Each row below is one of 13 crystals that contain copper, with its formation energy and basal-plane Drude plasma energy as calculated by the unnamed code using r2SCAN.

| crystal | formation energy (eV/atom) | basal-plane Drude plasma energy (eV) |
|---|---|---|
| Cu2AgRu (P4/mmm) | 0.3244 | 4.8 |
| NiCu2Ag (I4/mmm) | 0.1644 | 5.7 |
| Ni3CuSn2 (P6/mmm) | 0.0151 | 3.2 |
| Zn2CdCu (P4/mmm) | 0.0140 | 8.6 |
| Cu2PtRh (P4mm) | -0.0211 | 6.0 |
| TiCu (P4/mmm) | -0.0390 | 6.6 |
| TiCu (CsCl type) | -0.0961 | 4.1 |
| CuIr2W (P4/mmm) | -0.1146 | 7.9 |
| AlNiCu2 (P4/mmm) | -0.2867 | 7.0 |
| BaGa3Cu (I4mm) | -0.3895 | 6.0 |
| HfCu2Si2 (I4/mmm) | -0.3950 | 3.4 |
| BaCuSn3 (I4mm) | -0.4234 | 5.5 |
| Al3CuPt (P3m1) | -0.6628 | 5.6 |

Among the crystals in the table, Zn2CdCu has the highest basal-plane Drude plasma energy at 8.6 eV, and Ni3CuSn2 has the lowest at 3.2 eV. Knowing the basal-plane Drude plasma energy of a crystal here tells you little about its formation energy.